# Crystals that contain aluminium and their calculated minimum direct gap, density and formation energy

The table gives the minimum direct gap, density and formation energy calculated for 7 crystals that contain aluminium. The calculations were performed with VASP at the MS1 level.

```
crystal            minimum direct gap (eV)  density (g/cm³)  formation energy (eV/atom)
Al6SbAs3P2 (P3m1)                     1.05             3.38                       -0.56
Al2GeSe (I-42d)                       1.82             3.57                       -0.42
Sc3AlInN5 (R3m)                       2.12             5.16                       -1.33
LaAlSe3 (R-3c)                        0.99             5.56                       -1.40
Al2Ru (Fddd)                          1.26             6.21                       -0.75
LaAlO3 (R-3c)                         4.60             6.48                       -3.48
AlAuTe2 (I-42d)                       0.52             6.75                       -0.36
```

Of all entries, AlAuTe2 shows the highest density (6.75 g/cm³) and Al6SbAs3P2 the lowest (3.38 g/cm³). The minimum direct gap does not vary in any systematic way with the density for these crystals.